# Screening of crystals that contain tin by band gaps

Using ABINIT with PBEsol, we computed the band gaps for a set of 13 crystals that contain tin, listed in the table that follows. The mean atomic mass listed for each crystal is fixed by its formula and is not an outcome of the calculations.

\begin{tabular}{lrr}
\hline
crystal & band gap (eV) & mean atomic mass (u) \\
\hline
ZnSnAs2 (I-42d) & 0.00 & 83.5 \\
CuAuSn2 (P-3m1) & 0.00 & 124.5 \\
InAuSn (half-Heusler) & 0.00 & 143.5 \\
Au2PdSn (P-6m2) & 0.00 & 154.8 \\
GeSn3C2 (P6\_3mc) & 0.00 & 75.5 \\
HfTiNi2Sn2 (P-4m2) & 0.44 & 96.9 \\
BaSr2Sn3O9 (P4/mmm) & 1.08 & 54.2 \\
Si2GeSn3N8 (Pm) & 1.35 & 42.6 \\
Mg2GeSnN4 (Pc) & 1.82 & 37.0 \\
Ba2TiSnO6 (Pmm2) & 2.03 & 53.7 \\
SiGeSnCO8 (Imm2) & 2.05 & 30.0 \\
Sr2HfSnO6 (P4/mmm) & 2.69 & 56.8 \\
Sr3HfTiSnO9 (Amm2) & 2.89 & 50.1 \\
\hline
\end{tabular}

Sorting the table by mean atomic mass shows that the band gap mostly goes the other way, so a higher mean atomic mass tends to go with a smaller band gap. An exception to this trend shows up with Sr2HfSnO6 and Si2GeSn3N8. Although Sr2HfSnO6 has the higher mean atomic mass of the two (56.8 u against 42.6 u), its band gap is larger, at 2.69 eV against 1.35 eV. Of all the crystals, 5 contain oxygen. Their mean band gap is 2.15 eV, against 0.45 eV for the remaining ones. Keep in mind that these calculations say nothing about whether every crystal here can be made. Some are known only on paper.